## A survey of maximum atomic spin moment and maximum gap near the Fermi level in titanium-doped crystals

The table below lists the calculated maximum atomic spin moment and maximum gap near the Fermi level of 13 titanium-doped crystals, obtained with PBEsol in Quantum ESPRESSO.

| crystal | crystal structure | defect | max. spin moment of an atom (μB) | max. gap near the Fermi level (eV) |
|---|---|---|---|---|
| Al3GaO6 | R3 | Ti-doped, cell of 40 atoms | 0.67 | 4.2 |
| Sc2AlGaO6 | R3 | Ti-doped, cell of 40 atoms | 0.65 | 4.0 |
| NaLiNb2O6 | R3 | Ti-doped, cell of 40 atoms | 0.15 | 3.9 |
| ScGaO3 | R3c | Ti-doped, cell of 40 atoms | 0.60 | 3.9 |
| Y2Ge2O7 | C2/m | Ti-doped, cell of 33 atoms | 0.66 | 3.8 |
| ScAlO3 | R3 | Ti-doped, cell of 40 atoms | 0.56 | 3.8 |
| YVO4 | I4_1/amd | Ti-doped, cell of 36 atoms | 0.14 | 2.9 |
| ScVO4 | I4_1/amd | Ti-doped, cell of 48 atoms | 0.10 | 2.6 |
| LiV2O5 | Pnma | Ti-doped, cell of 32 atoms | 0.57 | 1.9 |
| Y2MgS4 | spinel | Ti-doped, cell of 28 atoms | 0.65 | 1.2 |
| Al3AsP2 | P3m1 | Ti-doped, cell of 24 atoms | 0.63 | 0.8 |
| AlGa4InP6 | P3m1 | Ti-doped, cell of 36 atoms | 0.58 | 0.5 |
| Al2Ga4As5P | P3m1 | Ti-doped, cell of 36 atoms | 0.64 | 0.5 |

Knowing the maximum gap near the Fermi level of a crystal here tells us little about its maximum atomic spin moment.